# Density, Debye temperature, Young's modulus and lattice parameter a of crystals of the CsCl type

The table below lists the density, Debye temperature, Young's modulus and lattice parameter a of 8 crystals of the CsCl type, all calculated with SevenNet-0 in SevenNet.

| crystal | density (g/cm³) | elastic Debye temperature (K) | Young's modulus (GPa) | a (Å) |
|---|---|---|---|---|
| BaZn | 4.82 | 134 | 21.55 | 4.1188 |
| ScCd | 5.86 | 177 | 36.00 | 3.5462 |
| CaPd | 5.51 | 218 | 49.62 | 3.5333 |
| LiMg | 1.29 | 356 | 28.80 | 3.4302 |
| LuIr | 16.14 | 176 | 87.66 | 3.3551 |
| MgAg | 5.89 | 181 | 33.47 | 3.3399 |
| ScPt | 11.01 | 113 | 24.64 | 3.3078 |
| MnZn | 7.33 | 239 | 57.83 | 3.0100 |

If we compare the density with the lattice parameter a, the one generally rises as the other falls, though not in every case. One exception is ScCd compared with LiMg. Although the density of ScCd is higher, at 5.86 g/cm³ against 1.29 g/cm³, its lattice parameter a of 3.5462 Å is larger than the 3.4302 Å of LiMg. Another case runs against the tendency. LuIr has a higher density than MnZn, 16.14 g/cm³ compared with 7.33 g/cm³, but its lattice parameter a of 3.3551 Å is larger than the 3.0100 Å found for MnZn.